Minimum optical phonon frequency and elastic constant C44 of crystals that contain beryllium

We calculate the minimum optical phonon frequency and elastic constant C44 of 9 crystals that contain beryllium with PET-OMAD-S, using UPET 0.3.1, and collect the results in the table below.

| crystal | structure | min. optical phonon at Γ (cm⁻¹) | C44 (GPa) |
|---|---|---|---|
| LiBe2Ge2 | P4/nmm | 70 | 33 |
| Be5Pd | F-43m | 272 | 118 |
| BeHg4Te4Se | R3m | 14 | 12 |
| Be5CdTe3S3 | P3m1 | 28 | 28 |
| BeHg3SeS3 | R3m | 15 | 16 |
| Be5Co | F-43m | 285 | 125 |
| Be2Cd2HgTe5 | R3m | 17 | 16 |
| BeCd2Se3 | I-4m2 | 39 | 26 |
| BeH2 | rutile | 205 | 51 |

- The data show a broad trend in which the minimum optical phonon frequency is higher where the elastic constant C44 is higher.
- Compared with BeCd2Se3, Be5CdTe3S3 has a higher elastic constant C44 (28 GPa against 26 GPa) but a lower minimum optical phonon frequency (28 cm⁻¹ against 39 cm⁻¹), contrary to the trend.
- With 125 GPa, Be5Co tops the table in elastic constant C44, and BeHg4Te4Se comes last with 12 GPa.